We calculated the formation energy, volume per atom and band gap of 11 crystals that contain lithium with HSE06, using VASP, and collected the results in the table below. The mean atomic mass in the table comes straight from the formula, not from the calculations.

\begin{tabular}{lrrrr}
\hline
crystal & formation energy (eV/atom) & mean atomic mass (u) & volume per atom (Å³) & band gap (eV) \\
\hline
LiMgSb (half-Heusler) & -0.4428 & 51.00 & 21.0 & 0.00 \\
Li2GeTe3 (Imm2) & -0.5969 & 78.22 & 30.1 & 0.63 \\
Li2SnTe3 (Cm) & -0.5941 & 85.90 & 32.4 & 0.66 \\
Li2SnTe3 (Imm2) & -0.6788 & 85.90 & 32.4 & 1.15 \\
Li4NF (R-3m) & -1.2032 & 10.13 & 9.9 & 1.94 \\
KLiCdTe2 (I-4m2) & -0.9815 & 82.73 & 31.7 & 2.19 \\
LiInS2 (R-3m) & -0.9886 & 46.47 & 18.6 & 2.67 \\
Li2CdSnS4 (I-42m) & -0.9519 & 46.66 & 22.7 & 3.05 \\
Rb2Li2Br2O (I4/mmm) & -1.5729 & 51.52 & 24.6 & 3.32 \\
LiVO3 (R-3) & -2.4158 & 21.18 & 9.7 & 4.17 \\
Li6PClO5 (F-43m) & -2.3137 & 14.47 & 10.7 & 7.32 \\
\hline
\end{tabular}

The 4 crystals that contain tellurium have a mean volume per atom of 31.6 Å³, compared with 16.7 Å³ for the others. Broadly speaking, the crystals whose volume per atom is larger are also the ones whose mean atomic mass is higher. One exception is Li4NF compared with LiVO3: Li4NF has the larger volume per atom of the two (9.9 Å³ against 9.7 Å³), yet its mean atomic mass is lower (10.13 u against 21.18 u).